**Calculated density and lattice parameter a for crystals of space group I4_1md**

The density and lattice parameter a of 7 crystals of space group I4_1md, calculated at the PBEsol level with ABINIT 10.8.3, are listed in the table.

```
crystal  density (g/cm³)  a (Å)
SnSiO4              5.81  6.382
TaAlO4              7.34  6.459
WGeO4               8.19  6.474
GeSnO4              6.51  6.531
HfTiO4              7.07  6.663
ZrTiO4              4.88  6.681
HfSnO4              8.10  6.781
```

Within this table, the lattice parameter a shows no systematic dependence on the density. The lattice parameters a range from 6.382 Å for SnSiO4 to 6.781 Å for HfSnO4.